Calculated elastic constant C33, elastic constant C44 and volume per atom of crystals of four elements

The values below are calculated, not measured. They give the elastic constant C33, elastic constant C44 and volume per atom of 6 crystals of four elements, from PBEsol runs in VASP.

| crystal | structure | C33 (GPa) | C44 (GPa) | volume per atom (Å³) |
|---|---|---|---|---|
| Sc2AlInN4 | R3m | 438.22 | 121 | 10.8 |
| LaMg2TaO6 | R-3 | 267.08 | 74 | 12.8 |
| Li2Be2SbAs | P-6m2 | 37.74 | 17 | 17.0 |
| Mg2Zn2CdSe5 | I-4m2 | 72.40 | 26 | 25.0 |
| Rb2ScInSe4 | I-42m | 70.83 | 11 | 29.3 |
| BaSrCdAs2 | P3m1 | 52.10 | 23 | 29.9 |

The volume per atom is largest for BaSrCdAs2 (29.9 Å³) and smallest for Sc2AlInN4 (10.8 Å³). The table shows a trend. When the elastic constant C44 is higher, the volume per atom is mostly smaller. Li2Be2SbAs and Mg2Zn2CdSe5 are a counterexample. With 26 GPa against 17 GPa, Mg2Zn2CdSe5 has the higher elastic constant C44. But its volume per atom is larger: 25.0 Å³, against 17.0 Å³ for Li2Be2SbAs.